### Results for crystals of three elements: volume per atom and density

The calculations used PET-OMat-S as implemented in UPET. They were carried out for 15 crystals of three elements. The table gives the resulting volume per atom and density.

| crystal | volume per atom (Å³) | density (g/cm³) |
|---|---|---|
| YGaN2 (R-3m) | 12.22 | 6.340 |
| PbSb2O6 (R-3m) | 13.49 | 7.477 |
| VCo2Sn (Heusler) | 13.61 | 8.773 |
| NiRuSi4 (P4/nmm) | 14.29 | 5.270 |
| Ga3AsN2 (Imm2) | 15.00 | 5.758 |
| Ti4PdSi (P-6m2) | 15.88 | 5.682 |
| Ba3Zr2O7 (I4/mmm) | 16.48 | 5.932 |
| Hf4Si3Ge (P2/m) | 18.12 | 9.977 |
| ZrTiAg (P4/nmm) | 19.36 | 7.060 |
| Al5AsP4 (I-4) | 21.37 | 2.593 |
| AgAu3Sb (P2/m) | 21.42 | 12.722 |
| Al3AsP2 (Cm) | 21.71 | 2.776 |
| Si5Ge2Sn3 (Cm) | 25.10 | 4.247 |
| ScTlSe2 (R-3m) | 26.58 | 6.362 |
| YPbBi2 (P4/mmm) | 30.36 | 9.765 |

In this table, the volume per atom does not follow the density in any clear way. The density follows from two quantities. These are the mean atomic mass and the volume per atom. The first is divided by the second. A factor of 1.6605 converts u/Å³ to g/cm³. No crystal in the table exceeds the volume per atom of YPbBi2, which is 30.36 Å³. None falls below that of YGaN2, which is 12.22 Å³.